This table holds calculated formation energy, mean nearest-neighbour distance, density and band gap for 8 crystals that contain sulfur. The method was r2SCAN, and the program was GPAW 26.7.0.

```
crystal	formation energy (eV/atom)	mean nearest-neighbour distance (Å)	density (g/cm³)	band gap (eV)
MgCdS2 (P4/mmm)	-1.19	2.673	4.361	0.70
GaCuHg2S4 (Ama2)	-0.47	2.366	6.194	0.00
ZnS (P6_3mc)	-1.01	2.327	4.168	2.75
ZnAlCdAgS4 (I-4)	-0.92	2.343	4.213	2.07
Al4Te3S (Pm-3m)	-0.24	2.851	4.680	0.00
Zr2SN2 (P-3m1)	-2.00	2.271	5.546	0.88
Zr2P2S (P-3m1)	-1.11	2.622	4.658	0.49
Pt2SeS (P4/mmm)	-0.04	2.572	12.213	0.00
```

In most cases, where the band gap is larger, the density is lower. Zr2SN2 goes against this. Its band gap is larger than that of Zr2P2S (0.88 eV against 0.49 eV). Yet its density is higher (5.546 g/cm³ against 4.658 g/cm³).